**Table of density and density of states near the Fermi level for crystals of two elements**

The following table holds results for 9 crystals of two elements, namely their density and density of states near the Fermi level. These were computed with r2SCAN+D3(BJ) in VASP.

| crystal | structure | density (g/cm³) | DOS within 0.2 eV of the Fermi level (states/eV per atom) |
|---|---|---|---|
| SnO | P4/nmm | 6.492 | 0.03 |
| SiC | Pmma | 3.160 | 0.13 |
| CuSn | NiAs type | 8.290 | 0.31 |
| YCl | CsCl type | 5.110 | 0.32 |
| NiS2 | CdI2 type | 4.423 | 0.40 |
| InTe | rock salt | 6.795 | 0.46 |
| TlBi2 | P6/mmm | 10.964 | 0.46 |
| BiS2 | CdI2 type | 6.408 | 0.72 |
| KO3 | I4/mcm | 1.504 | 3.36 |

There is no clear connection here between the density and the density of states near the Fermi level. The highest density of states near the Fermi level in the table belongs to KO3 (3.36 states/eV per atom), and the lowest to SnO (0.03 states/eV per atom).